## Calculated minimum optical phonon frequency, maximum zone-centre phonon frequency without LO shift and elastic constant C33 for crystals that contain tellurium

The table below lists 9 crystals that contain tellurium with their minimum optical phonon frequency, maximum zone-centre phonon frequency without LO shift and elastic constant C33, all of them calculated with SevenNet-l3i5 in SevenNet.

| crystal | structure | min. optical phonon at Γ (cm⁻¹) | max. phonon at Γ, no LO shift (cm⁻¹) | C33 (GPa) |
|---|---|---|---|---|
| CdHg4Te5 | I-4m2 | 19.50 | 133.96 | 42 |
| GeSnTeSe | R3m | 53.89 | 162.97 | 34 |
| Zn5Te4Se | I-4m2 | 42.00 | 190.80 | 62 |
| ZnSnTeSe | P3m1 | 20.15 | 192.45 | 46 |
| InAgTeS | R3m | 51.34 | 193.85 | 70 |
| Zn4HgTe2Se3 | R3m | 19.27 | 201.79 | 88 |
| MgHg2Te3 | I-4m2 | 20.71 | 231.87 | 42 |
| TiPbTeO2 | P4mm | 52.98 | 391.24 | 69 |
| Nb4BPTe2 | P-3m1 | 54.54 | 489.89 | 245 |

Looking across the table, a higher elastic constant C33 tends to come with a higher maximum zone-centre phonon frequency without LO shift. The tendency does not hold for every pair. Zn5Te4Se has the higher elastic constant C33 (62 GPa against 42 GPa for MgHg2Te3), yet its maximum zone-centre phonon frequency without LO shift of 190.80 cm⁻¹ is lower than that of MgHg2Te3, at 231.87 cm⁻¹. Another exception shows up when you put Zn4HgTe2Se3 next to TiPbTeO2. The elastic constant C33 of Zn4HgTe2Se3 is higher, 88 GPa to 69 GPa, while its maximum zone-centre phonon frequency without LO shift is lower, 201.79 cm⁻¹ to 391.24 cm⁻¹. For InAgTeS and TiPbTeO2 the elastic constant C33 barely differs (70 GPa, 69 GPa), whereas the maximum zone-centre phonon frequency without LO shift clearly does (193.85 cm⁻¹, 391.24 cm⁻¹).